## Table of band gaps for crystals that contain indium

Below are calculated values of the band gaps for 20 crystals that contain indium. The method is HSE06@PBE, and the program is GPAW. The crystal structures had been relaxed with LDA before these calculations. Unlike the other columns, the mean atomic mass comes from the formula alone.

```
crystal	band gap (eV)	mean atomic mass (u)
GaInAg2Te4 (I-4)	1.11	113.8
Al2GaInSe6 (R3)	1.13	71.2
GaIn2AsP2 (Imm2)	1.45	72.7
AlGaInAs3 (Pmn2_1)	1.45	72.7
GaInN2 (P-4m2)	1.46	53.1
AlGaInAs3 (Cm)	1.49	72.7
YInAg2Te4 (P222_1)	1.60	116.2
GaInP2 (Pmn2_1)	1.78	61.6
Al2InAs3 (I-4m2)	1.94	65.6
GaInCd3SnO8 (Cm)	1.95	54.9
Y3In5N8 (Cmm2)	2.06	59.6
ZnIn2S4 (spinel)	2.52	60.5
Al4GaInN6 (P3m1)	2.74	31.4
Al5InN6 (P3m1)	2.77	27.8
In2O3 (R-3c)	2.92	55.5
GaIn3O6 (R3)	3.15	51.0
Al2GaInN4 (P-42m)	3.26	36.8
Al3InN4 (Pm-3m)	3.34	31.5
AlGaIn2O6 (P-6m2)	3.72	42.2
AlInO3 (R3c)	4.28	38.0
```

- As a tendency, the mean atomic mass is lower in crystals whose band gap is larger. This does not hold for every pair.
- YInAg2Te4 and Al2GaInSe6 go against this tendency. The band gap of YInAg2Te4 is larger, 1.60 eV against 1.13 eV. Yet its mean atomic mass is higher, 116.2 u against 71.2 u.
- Compare GaInAg2Te4 with Al2GaInSe6. Their values of band gap are close, at 1.11 eV and 1.13 eV. Their values of mean atomic mass are not: 113.8 u and 71.2 u.
- Of all crystals in the table, AlInO3 has the largest band gap, at 4.28 eV. The smallest band gap belongs to GaInAg2Te4, at 1.11 eV.
- The 5 crystals that contain oxygen have a mean band gap of 3.20 eV. For the others, the mean is 2.01 eV.